**Computed minimum direct gap and mean nearest-neighbour distance across films that contain magnesium**

The table below lists the minimum direct gap and mean nearest-neighbour distance of 10 films that contain magnesium, all calculated with PBEsol in the unnamed plane-wave code.

| crystal | crystal structure | film | minimum direct gap (eV) | mean nearest-neighbour distance (Å) |
|---|---|---|---|---|
| MgCd3Te4(11-20) | R3m | 9.2 Å | 1.7 | 2.76 |
| Mg2SnS3(10-10) | P-3m1 | 9.8 Å | 0.9 | 2.48 |
| MgCdSeS(11-20) | P3m1 | 12.5 Å | 2.1 | 2.47 |
| MgZnSe2(10-10) | R-3m | 7.7 Å | 0.4 | 2.46 |
| MgNb2S4(100) | Pnnm | 5.7 Å | 0.5 | 2.43 |
| Mg2ZnSe2S(100) | Cmc2_1 | 12.3 Å | 2.6 | 2.42 |
| MgCdS2(11-20) | P3m1 | 6.1 Å | 2.6 | 2.42 |
| Mg2Zn3S5(11-20) | R3m | 3.9 Å | 3.1 | 2.27 |
| Mg5Zn2O7(100) | C2/m | 9.4 Å | 2.8 | 2.04 |
| NaMgF3(001) | Pnma | 8.0 Å | 5.8 | 2.01 |

There is a rough trend that the minimum direct gap is smaller where the mean nearest-neighbour distance is larger. The trend breaks for MgCd3Te4(11-20) and MgZnSe2(10-10). MgCd3Te4(11-20) has a mean nearest-neighbour distance of 2.76 Å and MgZnSe2(10-10) one of 2.46 Å, yet the minimum direct gap is 1.7 eV for MgCd3Te4(11-20) and 0.4 eV for MgZnSe2(10-10), so larger for MgCd3Te4(11-20). In terms of minimum direct gap, MgZnSe2(10-10) sits at the low end with 0.4 eV and NaMgF3(001) at the high end with 5.8 eV.